# Band gap and ionisation energy of films with (001) faces

The table below lists the band gap and ionisation energy of 12 films with (001) faces. I calculate all values with HSE06 in VASP 6.6.1. For the structures, I rely on relaxations done with PBEsol before the present calculations.

| crystal | crystal structure | film | band gap (eV) | ionisation energy (eV) |
|---|---|---|---|---|
| Sr2Cd3O5(001) | – | 12 Å, Sr at the surface | 1.8 | 3.8 |
| Rb2CaH3F(001) | – | 15 Å, F at the surface | 3.7 | 4.4 |
| KSbO2(001) | C2/c | 6.9 Å | 2.9 | 5.2 |
| Mg2Cd3O5(001) | – | 12 Å, Mg at the surface | 1.8 | 5.9 |
| Si(001) | diamond | 4.1 Å, H-capped | 3.0 | 6.2 |
| La2O3(001) | P-3m1 | 12.1 Å | 5.3 | 6.4 |
| CsCl(001) | – | 14 Å, Cs at the surface | 5.8 | 6.7 |
| ZrO2(001) | P4_2/mnm | 9.7 Å | 5.4 | 7.1 |
| Ti3SeO5(001) | – | 14 Å, Se at the surface | 2.6 | 7.3 |
| CaBr2(001) | Pnnm | 8.6 Å | 5.7 | 7.7 |
| HfO2(001) | P2_1/c | 10.3 Å | 5.3 | 8.2 |
| CO2(001) | P4_12_12 | 5.6 Å | 7.5 | 10.5 |

As a rule, though not a strict one, a crystal with a larger band gap also has a higher ionisation energy. CsCl(001) and HfO2(001) go against this: CsCl(001) has the larger band gap (5.8 eV against 5.3 eV), yet its ionisation energy is lower, 6.7 eV against 8.2 eV.